## Effective electron mass and effective hole mass for a set of sheets that contain molybdenum

The table below lists the effective electron mass and effective hole mass of 12 sheets that contain molybdenum, as calculated with r2SCAN+rVV10 in VASP 6.6.1.

```
crystal,form,electron mass (mₑ),hole mass (mₑ)
MoTe2,4 layers,0.53,1.51
Hg2MoO4,2 layers,0.44,0.81
WMoO6,single layer,0.52,1.15
MoTe4Br,single layer,0.46,0.65
MoSe2,2 layers,0.52,1.40
MoO3,3 layers,0.68,1.15
WMoSe4,single layer,0.43,0.51
Mo2SeS3,2 layers,0.55,1.33
WMoSe2S2,single layer,0.43,0.50
Mo2TeS3,single layer,0.56,3.48
WMoTe4,single layer,0.40,0.50
MoTeSe,single layer,0.57,0.76
```

If the crystals that contain sulfur are taken separately, 3 in number, their mean effective hole mass is found to be 1.77 mₑ, compared with 0.94 mₑ for the remainder. Crystals with a larger effective hole mass are generally found to have a larger effective electron mass as well, although the trend is not followed in every case. An exception to this is found in MoSe2 and MoTeSe. The effective hole mass of MoSe2 is larger (1.40 mₑ against 0.76 mₑ), yet its effective electron mass is smaller, at 0.52 mₑ compared with 0.57 mₑ.